The bulk modulus, transverse speed of sound and mean nearest-neighbour distance of crystals that contain tungsten from calculation

I ran PET-OMAD-S calculations in UPET for 7 crystals that contain tungsten, and the table gives their bulk modulus, transverse speed of sound and mean nearest-neighbour distance. The mean atomic mass is fixed by the formula of each crystal, so it is not an output of the calculations.

```
crystal,structure,bulk modulus (GPa),transverse speed of sound (km/s),mean atomic mass (u),mean nearest-neighbour distance (Å)
TiAl3WSn,Fdd2,90.63,2.76,71.89,2.67
Ti5Ru4W,P4/mmm,201.45,3.02,82.75,2.64
Al3Ga3WO12,R3,213.36,4.02,35.05,1.89
TaNbW2,Pmmm,224.36,2.03,160.38,2.78
VW,Fd-3m,230.58,2.18,117.39,2.65
PtW,Pmma,306.85,2.65,189.46,2.73
WN,NiAs type,377.48,3.65,98.92,2.17
```

The transverse speed of sound is highest for Al3Ga3WO12 (4.02 km/s) and lowest for TaNbW2 (2.03 km/s). Crystals with a larger mean nearest-neighbour distance mostly have a lower transverse speed of sound. The tendency does not hold for TiAl3WSn and VW. With 2.67 Å against 2.65 Å, TiAl3WSn has the larger mean nearest-neighbour distance, but its transverse speed of sound, 2.76 km/s, is higher than that of VW, 2.18 km/s. Although Ti5Ru4W and VW match closely in mean nearest-neighbour distance (2.64 Å against 2.65 Å), their transverse speed of sound is clearly different (3.02 km/s against 2.18 km/s).